I calculated the volume per atom and density of 7 crystals of four elements with SevenNet-0 in SevenNet 0.13.0, and the table below lists the results. The mean atomic mass is not a result of the calculations. It follows from the formula. A caveat: calculations of this kind don't show which of these crystals can be made, and a few exist only in theory.

| crystal | mean atomic mass (u) | volume per atom (Å³) | density (g/cm³) |
|---|---|---|---|
| Fe2Ni2Pt3Rh (Cmmm) | 114.65 | 13.28 | 14.335 |
| ZrHfCd2O6 (I4/m) | 59.05 | 13.25 | 7.402 |
| Al4NiCu2Ru (Cmmm) | 49.35 | 13.01 | 6.296 |
| Sr4RhSbO8 (C2/m) | 50.22 | 14.92 | 5.591 |
| NaLiSn4O6 (P-3m1) | 50.06 | 15.26 | 5.448 |
| Si6Ge4SnC (Cm) | 49.15 | 20.23 | 4.034 |
| Ca6As2Br3Cl3 (Pmmm) | 52.60 | 28.88 | 3.024 |

- The volume per atom of Ca6As2Br3Cl3, 28.88 Å³, is the largest volume per atom here, while that of Al4NiCu2Ru, 13.01 Å³, is the smallest volume per atom.
- On the whole the density falls as the volume per atom rises, with some exceptions.
- I note Fe2Ni2Pt3Rh as an exception. Against Al4NiCu2Ru, it has the larger volume per atom (13.28 Å³ against 13.01 Å³), while its density is higher (14.335 g/cm³ against 6.296 g/cm³).
- For Fe2Ni2Pt3Rh the mean atomic mass is 114.65 u, against 49.35 u for Al4NiCu2Ru. This is why Fe2Ni2Pt3Rh is denser, even with its larger volume per atom.
- Similar volume per atom, different density: Fe2Ni2Pt3Rh has 13.28 Å³ and 14.335 g/cm³, ZrHfCd2O6 has 13.25 Å³ and 7.402 g/cm³.